We report the lattice parameter a, elastic constant C12, transverse speed of sound and elastic constant C44 of 9 crystals of space group F-43m. The values were obtained from AM05 calculations in SIESTA.

| crystal | a (Å) | C12 (GPa) | transverse speed of sound (km/s) | C44 (GPa) |
|---|---|---|---|---|
| CsLiCrO4 | 8.1313 | 33.46 | 1.534 | 14.8 |
| CsLiWO4 | 8.4445 | 35.87 | 1.453 | 18.3 |
| LiAl5S8 | 10.0287 | 62.41 | 3.871 | 57.0 |
| SiCO4 | 6.8867 | 147.32 | 5.343 | 85.0 |
| TiSiO4 | 7.9213 | 103.52 | 3.700 | 34.0 |
| CsLiMoO4 | 8.4349 | 33.99 | 1.630 | 17.1 |
| Al5AuS8 | 10.1173 | 76.91 | 3.069 | 49.2 |
| SiGeO4 | 7.7463 | 109.83 | 3.959 | 57.5 |
| ReTeS | 10.0674 | 50.44 | 2.245 | 49.0 |

In most cases, the crystals with the higher transverse speed of sound also have the higher elastic constant C44. The tendency does not hold for CsLiCrO4 and CsLiWO4. Although CsLiCrO4 has a higher transverse speed of sound, 1.534 km/s compared with 1.453 km/s, its elastic constant C44 of 14.8 GPa is lower than the 18.3 GPa of CsLiWO4. Separating the 3 crystals that contain caesium from the rest gives mean transverse speed of sound values of 1.539 km/s and 3.698 km/s, respectively.